Crystals of the Cu3Au type: lattice parameters a

This table contains lattice parameters a of 14 crystals of the Cu3Au type. The values come from PBE calculations run in VASP. Mean atomic masses are derived from the formulas, not from the calculations.

| crystal | a (Å) | mean atomic mass (u) |
|---|---|---|
| AlC3 | 3.216 | 15.8 |
| GaO3 | 3.295 | 29.4 |
| CrW3 | 3.956 | 150.9 |
| RuSb3 | 4.493 | 116.6 |
| NaB3 | 3.299 | 13.9 |
| Ge3N | 3.974 | 58.0 |
| HfTa3 | 4.291 | 180.3 |
| PdS3 | 4.011 | 50.7 |
| ZnO3 | 3.394 | 28.3 |
| GaP3 | 3.993 | 40.7 |
| YTi3 | 4.329 | 58.1 |
| TmH3 | 3.245 | 43.0 |
| Mn3H | 3.373 | 41.5 |
| Tl3Ru | 4.532 | 178.6 |

- The largest lattice parameter a in the table belongs to Tl3Ru (4.532 Å), the smallest to AlC3 (3.216 Å).
- Where the mean atomic mass is higher, the lattice parameter a is usually larger too.
- Compared with ZnO3, TmH3 has a higher mean atomic mass (43.0 u against 28.3 u) but a smaller lattice parameter a (3.245 Å against 3.394 Å), contrary to the tendency.